Let me start with what is in the table: 10 point defects in crystals that contain barium and their distance to the site's neighbours, maximum gap near the Fermi level and change in volume per atom, each value from an unnamed-code calculation with PBEsol.

| crystal | crystal structure | defect | mean distance to neighbours (Å) | max. gap near the Fermi level (eV) | change in volume (%) |
|---|---|---|---|---|---|
| Ba3SrMo4O16 | P1 | N-doped, cell of 48 atoms | 1.8274 | 2.711 | 0.23 |
| BaAl2O4 | P6_322 | Zn-doped, cell of 42 atoms | 1.8993 | 3.727 | 0.79 |
| BaHfN2 | P4/nmm | Ta-doped, cell of 32 atoms | 2.0574 | 0.800 | -0.80 |
| BaZrO3 | P6_3/mmc | N-doped, cell of 30 atoms | 2.2185 | 1.762 | -0.08 |
| BaWO4 | I4_1/a | 12.5% Se | 2.3274 | 3.051 | 15.44 |
| Ba2LaRuO6 | R-3 | Cl-doped, cell of 30 atoms | 2.3932 | 0.967 | 3.18 |
| BaLaAlS4 | P2_1/m | Zr-doped, cell of 28 atoms | 2.6533 | 1.395 | -1.85 |
| BaSrCa2Sb2O | I4mm | As-doped, cell of 35 atoms | 2.7288 | 0.421 | 3.95 |
| BaScCuSe3 | Cmcm | 25% Pb | 2.7976 | 0.551 | 5.08 |
| BaCuSi2P3 | P2_1/m | Sr-doped, cell of 42 atoms | 3.2849 | 0.253 | -0.90 |

Nothing in the table has a distance to the site's neighbours above that of Sr-doped BaCuSi2P3, 3.2849 Å, or below that of N-doped Ba3SrMo4O16, 1.8274 Å. As a rough rule in this table, a larger distance to the site's neighbours goes along with a smaller maximum gap near the Fermi level, with some exceptions. Take BaWO4 with 12.5% Se and Ta-doped BaHfN2, though. The distance to the site's neighbours of BaWO4 with 12.5% Se is larger, 2.3274 Å to 2.0574 Å, but its maximum gap near the Fermi level, at 3.051 eV, is larger than the 0.800 eV of Ta-doped BaHfN2. Averaging the distance to the site's neighbours over the 6 crystals that contain oxygen gives 2.2324 Å. Over the others it gives 2.6983 Å.